Here are the calculated minimum direct gaps for 11 crystals that contain aluminium, obtained with HSEsol in VASP. These values rest on structures relaxed with r2SCAN. The mean atomic masses are taken from the formulas and were not calculated.

```json
[
  {"crystal": "Al2Se2S (Cm)", "mean atomic mass (u)": 48.79, "minimum direct gap (eV)": 2.2},
  {"crystal": "Al2Ga3InSb6 (P3m1)", "mean atomic mass (u)": 92.38, "minimum direct gap (eV)": 0.5},
  {"crystal": "AlGa2SbAs2 (P3m1)", "mean atomic mass (u)": 73.01, "minimum direct gap (eV)": 0.4},
  {"crystal": "YV2AlO8 (I-4)", "mean atomic mass (u)": 28.81, "minimum direct gap (eV)": 3.5},
  {"crystal": "Al5InN6 (P2/m)", "mean atomic mass (u)": 27.81, "minimum direct gap (eV)": 4.9},
  {"crystal": "TaAlO4 (I4_1md)", "mean atomic mass (u)": 45.32, "minimum direct gap (eV)": 4.1},
  {"crystal": "Al5As3P2 (Imm2)", "mean atomic mass (u)": 42.16, "minimum direct gap (eV)": 2.1},
  {"crystal": "Y5Al3N8 (C2/m)", "mean atomic mass (u)": 39.85, "minimum direct gap (eV)": 2.0},
  {"crystal": "AlHgAsSe (R3m)", "mean atomic mass (u)": 95.37, "minimum direct gap (eV)": 1.0},
  {"crystal": "AlIn2Sb3 (P3m1)", "mean atomic mass (u)": 103.65, "minimum direct gap (eV)": 0.7},
  {"crystal": "Sc3AlGaN5 (Cm)", "mean atomic mass (u)": 30.16, "minimum direct gap (eV)": 2.5}
]
```

There is a tendency for the mean atomic mass to be lower in crystals whose minimum direct gap is larger. Not every pair follows the tendency. Al2Se2S has a larger minimum direct gap than Y5Al3N8 (2.2 eV against 2.0 eV), yet its mean atomic mass of 48.79 u is higher than the 39.85 u of Y5Al3N8. Averaged over the 3 crystals that contain antimony, the minimum direct gap is 0.5 eV, against 2.8 eV for the rest.